**Calculated net spin moment per atom and density of states near the Fermi level of films that contain gallium**

This table lists 8 films that contain gallium with their net spin moment per atom and density of states near the Fermi level. All values were calculated with r2SCAN in VASP 6.6.1. For the crystal structures, a prior relaxation with PBEsol was used.

```
crystal,crystal structure,film,net moment per atom (μB),DOS within 0.2 eV of the Fermi level (states/eV per atom)
MnGaCo2(110),Heusler,4.0 Å,1.7,0.823
Mn3Ga(10-10),–,"9 Å, Ga at the surface",1.9,0.787
GaFe3(0001),P6_3/mmc,8.2 Å,1.9,0.721
GaCo3(0001),P6_3/mmc,6.1 Å,1.3,0.666
MnGaNi2(100),I4/mmm,3.7 Å,1.2,0.562
MgMn2GaGe2(100),–,"8 Å, Ga at the surface",1.0,0.555
Mn2Ga5(100),P4/mbm,13.0 Å,0.8,0.411
V4GaS8(001),F-43m,9.6 Å,0.4,0.139
```

The highest density of states near the Fermi level in the table belongs to MnGaCo2(110), at 0.823 states/eV per atom, and the lowest to V4GaS8(001), at 0.139 states/eV per atom. Sorting by density of states near the Fermi level brings out a trend: the net spin moment per atom is mostly larger where the density of states near the Fermi level is higher, even if not in every case. Against this tendency, MnGaCo2(110) has a higher density of states near the Fermi level than GaFe3(0001) (0.823 states/eV per atom against 0.721 states/eV per atom) but a smaller net spin moment per atom (1.7 μB against 1.9 μB).